**Calculated minimum direct gaps for crystals of space group Amm2**

We look at 8 crystals of space group Amm2. Their minimum direct gaps were calculated with PBEsol. The code was VASP. These calculations start from structures relaxed with PBE. The mean atomic mass is not a calculated result. It follows from the formula.

```
crystal,mean atomic mass (u),minimum direct gap (eV)
Na12CuAgHg2O8,40.69,0.603
MgZn3O4,35.56,1.168
MgZnSn4O10,45.28,1.321
MgZnGe4O10,33.76,1.807
PbTiO3,60.61,2.577
ScNbPb2O6,64.83,2.792
Zr3TiO8,37.46,2.864
MgZnSi4O10,22.63,4.211
```

Is minimum direct gap related to mean atomic mass in this table? Not in any clear way. Consider MgZnSi4O10 4.211 eV, MgZnGe4O10 1.807 eV, MgZnSn4O10 1.321 eV. Here the minimum direct gap decreases with each step down the group. MgZnSi4O10 has the largest minimum direct gap, at 4.211 eV. Na12CuAgHg2O8 has the smallest, at 0.603 eV.